## A comparison of formation energy and volume per atom across crystals that contain oxygen

For 13 crystals that contain oxygen, the formation energy and volume per atom were calculated with SevenNet-l3i5+D3(BJ) using SevenNet, and the results are gathered in the following table. Whereas the other quantities were calculated, the mean atomic mass is obtained directly from the formula of each crystal.

```
crystal                    formation energy (eV/atom)  mean atomic mass (u)  volume per atom (Å³)
SnPb3O4 (Pm)                                    -1.21                   101                18.878
Sr3SiO (Pnma)                                   -1.41                    61                25.205
Sr4P2O (I4/mmm)                                 -1.61                    61                25.923
Ba2TiSnO6 (P4mm)                                -2.76                    54                13.760
Sr2HfTiO6 (P4mm)                                -3.34                    50                13.110
LaScO3 (P3m1)                                   -3.43                    46                13.809
SrZrO3 (cubic perovskite)                       -3.27                    45                14.551
MgSnO2 (P4/nmm)                                 -1.85                    44                14.741
LaMgScO4 (I4mm)                                 -3.06                    39                12.267
GeO2 (C2/c)                                     -1.61                    35                15.177
Ca2TiSnO6 (I4/m)                                -2.76                    34                11.997
AgSbH4O4 (P2/m)                                 -0.82                    30                10.526
H2O (C222_1)                                    -1.03                     6                 8.449
```

In this table, the mean atomic mass and the formation energy do not appear to be related in any clear way. The 3 crystals that contain titanium have a mean formation energy of -2.95 eV/atom, while the remaining ones have a mean of -1.93 eV/atom. Of all the crystals listed, AgSbH4O4 shows the highest formation energy (-0.82 eV/atom), while the lowest formation energy belongs to LaScO3 (-3.43 eV/atom).